**Crystals that contain oxygen, calculated maximum atomic spin moments**

The table lists the maximum atomic spin moments of 10 crystals that contain oxygen, calculated with r2SCAN in VASP. Before these calculations, the structures had been relaxed with PBE+U. The mean atomic mass follows directly from the formula and was not calculated.

```json
[
  {"crystal": "Mn7Cr4NiO16", "structure": "C222", "max. spin moment of an atom (μB)": 4.5, "mean atomic mass (u)": 32.40},
  {"crystal": "Cr2CdFeO6", "structure": "Pmc2_1", "max. spin moment of an atom (μB)": 4.1, "mean atomic mass (u)": 36.82},
  {"crystal": "Mn3TlFe4O12", "structure": "C2/m", "max. spin moment of an atom (μB)": 4.1, "mean atomic mass (u)": 39.23},
  {"crystal": "Mn2MoBiO8", "structure": "C2/m", "max. spin moment of an atom (μB)": 3.9, "mean atomic mass (u)": 45.23},
  {"crystal": "CrRh2BiO6", "structure": "R3", "max. spin moment of an atom (μB)": 2.9, "mean atomic mass (u)": 56.28},
  {"crystal": "NbNi2AsO7", "structure": "Cm", "max. spin moment of an atom (μB)": 1.7, "mean atomic mass (u)": 36.11},
  {"crystal": "K2NiSn2O6", "structure": "C222_1", "max. spin moment of an atom (μB)": 1.6, "mean atomic mass (u)": 42.75},
  {"crystal": "VSbO3F", "structure": "P2_1/c", "max. spin moment of an atom (μB)": 1.1, "mean atomic mass (u)": 39.95},
  {"crystal": "Cs2Ti6V2O17", "structure": "C2/m", "max. spin moment of an atom (μB)": 1.0, "mean atomic mass (u)": 34.33},
  {"crystal": "NaCoS2O8", "structure": "Pnnm", "max. spin moment of an atom (μB)": 0.0, "mean atomic mass (u)": 22.84}
]
```

Range of the maximum atomic spin moment: from 0.0 μB for NaCoS2O8 to 4.5 μB for Mn7Cr4NiO16. In this table, mean atomic mass and maximum atomic spin moment show no clear relation. Mn3TlFe4O12 and VSbO3F have nearly the same mean atomic mass (39.23 u and 39.95 u) but clearly different maximum atomic spin moments: 4.1 μB and 1.1 μB.